# Substitution energy, distance to the site's neighbours and change in volume per atom in a set of aluminium-doped crystals that contain nitrogen

The table lists the substitution energy, distance to the site's neighbours and change in volume per atom of 9 aluminium-doped crystals that contain nitrogen, calculated with PBEsol in Quantum ESPRESSO 7.5.

| crystal | crystal structure | defect | substitution energy (eV) | mean distance to neighbours (Å) | change in volume (%) |
|---|---|---|---|---|---|
| Si5GeN8 | Pm | Al-doped, cell of 28 atoms | 1.681 | 1.82 | 1.659 |
| SiGe5N8 | Pm | Al-doped, cell of 28 atoms | -1.029 | 1.84 | 0.335 |
| Si2GeN4 | I-42d | Al-doped, cell of 28 atoms | 1.250 | 1.86 | 1.575 |
| GaN | wurtzite | Al-doped, cell of 36 atoms | -1.736 | 1.90 | -0.402 |
| TiN | rock salt | Al-doped, cell of 32 atoms | 1.698 | 2.04 | -0.528 |
| Sc2GaN3 | P-3m1 | Al-doped, cell of 24 atoms | -2.120 | 2.11 | -0.747 |
| ScGaInN3 | P3m1 | Al-doped, cell of 24 atoms | -1.966 | 2.13 | -0.745 |
| Sc2InN3 | Immm | Al-doped, cell of 30 atoms | 2.154 | 2.15 | -1.448 |
| YSc2N3 | Immm | Al-doped, cell of 30 atoms | 2.594 | 2.23 | -1.179 |

As a tendency, the change in volume per atom decreases as the distance to the site's neighbours increases, so crystals with a larger distance to the site's neighbours mostly show a smaller change in volume per atom. Compared with Al-doped SiGe5N8, Al-doped Si2GeN4 has a larger distance to the site's neighbours (1.86 Å against 1.84 Å) but a larger change in volume per atom (1.575 % against 0.335 %), which runs against the trend.